This table covers 12 point defects in crystals that contain nitrogen. For each, the gap between filled and empty levels and maximum atomic spin moment were computed with r2SCAN+rVV10. VASP 6.6.1 was used. Relaxation of the structures was done beforehand, with r2SCAN.

\begin{tabular}{lrrrr}
\hline
crystal & crystal structure & defect & gap between filled and empty levels (eV) & max. spin moment of an atom (μB) \\
\hline
Ge3N4 & I-43d & C-doped, cell of 28 atoms & 1.6 & 0.41 \\
ZrBN2Cl & I-4m2 & C-doped, cell of 25 atoms & 1.3 & 0.34 \\
BN & wurtzite & B vacancy, cell of 47 atoms & 1.1 & 0.47 \\
B2PN & R3m & P vacancy, cell of 27 atoms & 1.0 & 0.39 \\
Al3InN4 & Pm & 6.25\% C & 0.9 & 0.31 \\
Li14P2N6O3 & P-3 & N vacancy, cell of 24 atoms & 0.6 & 0.07 \\
SiGe5N8 & Pm & Ge vacancy (site 3 of 5), cell of 27 atoms & 0.5 & 0.65 \\
Li2MnN2 & P-3m1 & Mn vacancy, cell of 44 atoms & 0.1 & 2.96 \\
Hf3N4 & I-43d & N interstitial, cell of 29 atoms & 0.0 & 0.24 \\
InN & wurtzite & In vacancy, cell of 35 atoms & 0.0 & 0.54 \\
Ba2ZnN2 & I4/mmm & O interstitial, cell of 26 atoms & 0.0 & 0.27 \\
Si3Sn3N8 & C2 & Al-doped, cell of 28 atoms & 0.0 & 0.13 \\
\hline
\end{tabular}

A clear link between gap between filled and empty levels and maximum atomic spin moment is not seen here. The maximum atomic spin moment ranges from 0.07 μB for the N vacancy in Li14P2N6O3 to 2.96 μB for the Mn vacancy in Li2MnN2.